Band gaps in crystals of space group P-4m2 that contain oxygen

Here we compare band gaps for 9 crystals of space group P-4m2 that contain oxygen. The values come from calculations with r2SCAN, run in GPAW 26.7.0. Mean atomic mass needs no calculation. The formula alone gives it.

```
crystal  mean atomic mass (u)  band gap (eV)
Si3GeO8                  23.7            5.6
NbAlO4                   30.6            2.7
TiGeO4                   30.7            2.7
MgZnO2                   30.4            2.5
Mg3CdO4                  31.2            2.2
ZrGeO4                   38.0            1.6
Hf3NbO8                  63.0            0.0
HfVW2O8                  60.4            0.0
ZrNbO4                   41.4            0.0
```

Crystals with a higher mean atomic mass mostly have a smaller band gap. The trend is not strict. TiGeO4 goes against this. Its mean atomic mass is higher than that of MgZnO2, 30.7 u against 30.4 u. Yet its band gap is larger: 2.7 eV against 2.5 eV.